Values of surface energy and mean nearest-neighbour distance for 14 films with (001) faces that contain phosphorus are given below. They were computed with UPET using PET-OMat-S.

| crystal | crystal structure | film | surface energy (J/m²) | mean nearest-neighbour distance (Å) |
|---|---|---|---|---|
| CoP2(001) | P2_1/c | 10.2 Å | 1.01 | 2.18 |
| MnP4(001) | P-1 | 9.8 Å | 1.61 | 2.18 |
| FeP4(001) | C2/c | 19.2 Å | 0.76 | 2.19 |
| Ni2AsPS2(001) | P2_1 | 11.3 Å | 0.42 | 2.24 |
| ZnP2(001) | P4_12_12 | 18.4 Å | 0.47 | 2.25 |
| PdP2(001) | C2/c | 5.0 Å | 1.25 | 2.25 |
| CoWP(001) | Pnma | 10.0 Å | 2.32 | 2.26 |
| FeMoP(001) | Pnma | 13.3 Å | 2.57 | 2.30 |
| MnRuP2(001) | P2_1/m | 12.0 Å | 1.90 | 2.30 |
| CrP(001) | Pnma | 11.8 Å | 2.07 | 2.30 |
| Ga2AsP(001) | C2/m | 13.6 Å | 0.85 | 2.39 |
| InP(001) | rock salt | 10.9 Å | 0.30 | 2.70 |
| DyP(001) | rock salt | 5.6 Å | 0.73 | 2.77 |
| LaP(001) | rock salt | 18.1 Å | 0.59 | 2.97 |

Surface energy ranges from 0.30 J/m² for InP(001) to 2.57 J/m² for FeMoP(001). The values of surface energy give no clear indication of mean nearest-neighbour distance here.